### Calculated Fermi velocity and density for crystals that contain titanium

The following table gives the Fermi velocity and density for 7 crystals that contain titanium. The values are results of PBE calculations run in VASP 6.6.1.

| crystal | structure | mean Fermi velocity (×10⁵ m/s) | density (g/cm³) |
|---|---|---|---|
| TiV | R-3m | 3.342 | 5.30 |
| TiAlN2 | R3m | 2.398 | 3.72 |
| RbTiSeO | Pmm2 | 1.725 | 3.66 |
| TiTaW | P3m1 | 2.965 | 13.01 |
| TiAlNiRu | P4mm | 3.551 | 7.17 |
| TiAlNiAg | P4mm | 3.787 | 6.72 |
| TiAl | WC type | 2.929 | 3.73 |

Crystals with a higher Fermi velocity tend to have a higher density as well, although the relation is not strict. The trend does not hold for all pairs. The Fermi velocity of TiAlNiAg is higher than that of TiTaW (3.787 ×10⁵ m/s against 2.965 ×10⁵ m/s), but its density is lower (6.72 g/cm³ against 13.01 g/cm³).

Of all crystals listed, TiTaW shows the highest density (13.01 g/cm³). At the other end of the range stands RbTiSeO, with 3.66 g/cm³. The crystals TiTaW and TiAl have nearly the same Fermi velocity (2.965 ×10⁵ m/s and 2.929 ×10⁵ m/s) but clearly different values of density (13.01 g/cm³ and 3.73 g/cm³).